Minimum direct gaps of crystals that contain niobium

We calculated the minimum direct gaps of 8 crystals that contain niobium with HSE06, running the calculations in VASP. The table gathers the results. The structures used here were relaxed beforehand with r2SCAN, another method. The mean atomic mass was not calculated in the usual sense. You can get it from the formula alone.

| crystal | minimum direct gap (eV) | mean atomic mass (u) |
|---|---|---|
| NbRhGe (half-Heusler) | 1.73 | 89.5 |
| NbCu3Te2S2 (Cmm2) | 2.24 | 75.4 |
| NbFeP (half-Heusler) | 2.25 | 59.9 |
| NbPb2BiO6 (Amm2) | 2.74 | 81.2 |
| K2TaNbO6 (Cm) | 3.77 | 44.8 |
| NbBO4 (I4_1/amd) | 4.20 | 28.0 |
| Nb2O5 (Pmmn) | 4.50 | 38.0 |
| LaLuTaNbO8 (P2) | 5.23 | 59.6 |

Sort the rows by minimum direct gap and the mean atomic mass mostly drops as you go, so a larger minimum direct gap usually means a lower mean atomic mass. The trend breaks for LaLuTaNbO8 and NbBO4: LaLuTaNbO8 has a larger minimum direct gap (5.23 eV, against 4.20 eV for NbBO4), but the mean atomic mass of LaLuTaNbO8 is higher, at 59.6 u against 28.0 u. Scanning the minimum direct gap column, you will find the largest value for LaLuTaNbO8, at 5.23 eV, and the smallest for NbRhGe, at 1.73 eV. Group the crystals by whether they contain oxygen. The 5 that do have a mean minimum direct gap of 4.09 eV, the others one of 2.07 eV.

We cannot tell from these calculations whether all of the crystals can be made. Some of them exist only on paper.